# Results for crystals of space group P-6m2: calculated densities of states near the Fermi level

Calculations with PBE in FLEUR provided the densities of states near the Fermi level of 7 crystals of space group P-6m2, which are presented in the following table. The mean atomic mass given in the table is not a calculated quantity. It follows directly from the chemical formula.

```
crystal    mean atomic mass (u)  DOS within 0.2 eV of the Fermi level (states/eV per atom)
Ti4AlInC2                    45                                                      0.329
TiMoCS                       47                                                      0.464
Hf6BiSb                     175                                                      1.219
Zr6BiSb                     110                                                      1.202
ZrTiC2                       41                                                      0.135
ZrTiN2                       42                                                      0.292
ScV2IN2                      50                                                      0.762
```

The density of states near the Fermi level ranges from 0.135 states/eV per atom for ZrTiC2 to 1.219 states/eV per atom for Hf6BiSb. In this table the ranking by density of states near the Fermi level and the ranking by mean atomic mass coincide completely. Crystals that contain titanium, 4 in number, show a mean density of states near the Fermi level of 0.305 states/eV per atom, while the others show 1.061 states/eV per atom.